## Lattice parameter a and density across crystals with the rutile structure that contain fluorine

We calculate the lattice parameter a and density of 6 crystals with the rutile structure that contain fluorine with PET-OMAD-S in UPET and collect the values in the table below. Unlike the other columns, the mean atomic mass follows directly from the formula.

```
crystal	a (Å)	mean atomic mass (u)	density (g/cm³)
SnF2	5.4755	52.24	4.580
CdF2	5.1181	50.14	5.434
PdF2	4.8338	48.14	5.960
ZnF2	4.7205	34.46	4.922
CaF2	5.1586	26.02	2.758
MgF2	4.6385	20.77	3.140
```

- Crystals with a larger lattice parameter a mostly have a higher mean atomic mass as well.
- CaF2 and PdF2 go against this tendency: CaF2 has the larger lattice parameter a (5.1586 Å against 4.8338 Å), yet its mean atomic mass is lower (26.02 u against 48.14 u).
- Of all entries, SnF2 reaches the largest lattice parameter a (5.4755 Å), while MgF2 stays at the smallest (4.6385 Å).